# Calculated density of states near the Fermi level and work function for films with (10-10) faces that contain copper

For 9 films with (10-10) faces that contain copper, I calculated the density of states near the Fermi level and work function with PBE in VASP 6.6.1, and the results are in the table below. For the geometries, I used structures relaxed with PBEsol.

\begin{tabular}{lrrrr}
\hline
crystal & crystal structure & film & DOS within 0.2 eV of the Fermi level (states/eV per atom) & work function (eV) \\
\hline
AlCu(10-10) & R-3m & 6.4 Å & 0.318 & 4.3 \\
Al3Cu(10-10) & P-3m1 & 9.6 Å & 0.319 & 4.0 \\
LiCdCu2(10-10) & P6\_3/mmc & 11.0 Å & 0.328 & 4.1 \\
Al2Cu(10-10) & CdI2 type & 9.8 Å & 0.354 & 4.1 \\
CoCu3Sn4(10-10) & P-3m1 & 10.4 Å & 0.567 & 4.2 \\
CoCuSn2(10-10) & P-3m1 & 6.9 Å & 0.655 & 4.2 \\
NbCu(10-10) & NiAs type & 13.8 Å & 0.701 & 4.6 \\
Ni6Cu2AuSn3(10-10) & P-3m1 & 7.3 Å & 0.703 & 4.6 \\
NiCu(10-10) & R-3m & 5.7 Å & 1.339 & 4.8 \\
\hline
\end{tabular}

- In terms of work function, the range runs from 4.0 eV for Al3Cu(10-10) up to 4.8 eV for NiCu(10-10).
- Crystals with a larger work function mostly have a higher density of states near the Fermi level as well, though not in every case.
- AlCu(10-10) and Al2Cu(10-10) go the other way. The work function is 4.3 eV for AlCu(10-10) and 4.1 eV for Al2Cu(10-10), so larger for AlCu(10-10), but the density of states near the Fermi level of AlCu(10-10) is lower, 0.318 states/eV per atom against 0.354 states/eV per atom.
- Averaged over the 3 crystals that contain aluminium, the work function comes to 4.1 eV. For the rest it is 4.4 eV.